For 10 films that contain potassium I calculated the band gap, electron affinity and ionisation energy with HSE06, using VASP 6.6.1. The results are in the table below. Structure relaxation was done earlier with PBEsol, and I kept those structures here.

\begin{tabular}{lrrrrr}
\hline
crystal & crystal structure & film & band gap (eV) & electron affinity (eV) & ionisation energy (eV) \\
\hline
KF(001) & rock salt & 21.3 Å & 6.738 & 0.817 & 7.6 \\
KTi2AlO6(110) & Amm2 & 4.3 Å & 4.860 & 2.528 & 7.4 \\
KCl(001) & rock salt & 18.7 Å & 6.258 & 0.959 & 7.2 \\
KLaTiO4(100) & P4/nmm & 3.8 Å & 4.898 & 1.315 & 6.2 \\
Rb2KI3(001) & – & 10 Å, Rb at the surface & 4.949 & 1.209 & 6.2 \\
KInTe2(101) & I4/mcm & 11.1 Å & 1.973 & 3.257 & 5.2 \\
KGdS2(11-20) & R-3m & 6.1 Å & 2.499 & 2.204 & 4.7 \\
KScO2(11-20) & R-3m & 8.0 Å & 3.520 & 1.083 & 4.6 \\
KAgTe(100) & P4/nmm & 14.2 Å & 1.628 & 2.377 & 4.0 \\
KMgBi(100) & – & 7 Å, K at the surface & 0.833 & 3.067 & 3.9 \\
\hline
\end{tabular}

Of all entries, KF(001) has the highest ionisation energy, at 7.6 eV, and KMgBi(100) has the lowest, at 3.9 eV. On the whole, band gap rises with ionisation energy in this table, with some exceptions. One case against the trend: for KTi2AlO6(110) the ionisation energy is 7.4 eV and the band gap is 4.860 eV, for Rb2KI3(001) the ionisation energy is 6.2 eV and the band gap is 4.949 eV. The higher ionisation energy here comes with the smaller band gap.